### Defect formation energy, density of states near the Fermi level and maximum shift of a host atom for a set of point defects in crystals that contain hafnium

The following table contains calculated values of the defect formation energy, density of states near the Fermi level and maximum shift of a host atom for 9 point defects in crystals that contain hafnium. The calculations were carried out in VASP with r2SCAN.

```
crystal    crystal structure                                               defect  defect formation energy (eV)  DOS within 0.4 eV of the Fermi level (states/eV per atom)  max. shift of a host atom (Å)
HfTiW2O8                Cmm2     Hf-on-W antisite (site 2 of 2), cell of 24 atoms                         -5.58                                                        0.3                           0.20
ZrHf4N5                 C2/m           Hf vacancy (site 1 of 2), cell of 29 atoms                          1.58                                                        0.2                           0.13
ZrHf3C2N2               Pmm2           Hf vacancy (site 2 of 3), cell of 31 atoms                          4.90                                                        0.2                           0.13
HfMoN2                 P-6m2  N vacancy (next to 3 Hf and 2 Mo), cell of 31 atoms                          2.09                                                        0.4                           0.12
HfTiC2                  R-3m                     H interstitial, cell of 29 atoms                          0.66                                                        0.1                           0.10
ZrHfNbN3                I4mm                  Nb-on-Hf antisite, cell of 30 atoms                          1.77                                                        0.3                           0.10
HfTi2CN2                P3m1                          C vacancy, cell of 23 atoms                          1.83                                                        0.4                           0.09
Hf2Ti2CN3             P4/mmm                  Hf-on-Ti antisite, cell of 32 atoms                         -0.17                                                        0.3                           0.04
Hf2CN                   R-3m                    N-on-C antisite, cell of 28 atoms                         -1.50                                                        0.2                           0.02
```

The values of the maximum shift of a host atom and of the defect formation energy show no evident relation to each other in this table. Averaged over the 5 crystals that contain carbon, the maximum shift of a host atom is 0.08 Å, and averaged over the others, 0.14 Å. Only neutral defects were considered, and the pure elements were taken as the source and sink of the exchanged atoms.